**Calculated defect formation energy and density of states near the Fermi level of point defects in crystals that contain silicon**

Here we collect 17 point defects in crystals that contain silicon together with their defect formation energy and density of states near the Fermi level. Every value was calculated with r2SCAN, using GPAW.

| crystal | crystal structure | defect | defect formation energy (eV) | DOS within 0.4 eV of the Fermi level (states/eV per atom) |
|---|---|---|---|---|
| TaMo2Si2C5 | P3m1 | Li interstitial, cell of 41 atoms | 0.1 | 0.4 |
| Si4Ge2SnC3 | P3m1 | C vacancy (site 2 of 3), cell of 29 atoms | 0.2 | 0.2 |
| ZrHfTa2Si4 | Pmm2 | Ta-on-Zr antisite, cell of 32 atoms | 0.3 | 0.4 |
| TaSiC2 | R3m | H interstitial, cell of 29 atoms | 0.3 | 0.3 |
| Si3C | R-3m | Si vacancy (next to 1 C), cell of 31 atoms | 0.3 | 0.2 |
| Ti3Co3Si2Ge | P-62m | Ge-on-Si antisite, cell of 27 atoms | 0.5 | 0.6 |
| Si9GeC4 | Cm | C-on-Si antisite (site 9 of 9), cell of 42 atoms | 0.8 | 0.1 |
| Li2Si | R-3m | Li vacancy (13-fold site), cell of 23 atoms | 0.9 | 0.2 |
| Si4GeSn3 | P-43m | H interstitial, cell of 33 atoms | 1.4 | 0.1 |
| Ta5Si3 | I4/mcm | Ta vacancy (4-fold site), cell of 31 atoms | 1.7 | 0.3 |
| MoSiC2 | P3m1 | C interstitial, cell of 33 atoms | 1.9 | 0.3 |
| NbWSi2C4 | P3m1 | W vacancy, cell of 31 atoms | 2.0 | 0.3 |
| BaSi2 | CdI2 type | Ba vacancy, cell of 26 atoms | 2.5 | 0.4 |
| FePdSi4 | R-3m | Pd vacancy, cell of 23 atoms | 2.8 | 0.4 |
| HfTaSi2 | P4/mmm | Hf vacancy, cell of 31 atoms | 3.0 | 0.5 |
| TaAlSiC | R3m | Ta vacancy, cell of 27 atoms | 3.1 | 0.3 |
| W3Si5Ge | Fmm2 | Ge-on-W antisite (next to 3 Ge and 7 Si), cell of 27 atoms | 5.3 | 0.2 |

The defect formation energy is highest for the Ge-on-W antisite in W3Si5Ge, at 5.3 eV, and lowest for the Li interstitial in TaMo2Si2C5, at 0.1 eV. For these crystals, the density of states near the Fermi level does not rise or fall in any regular way with the defect formation energy.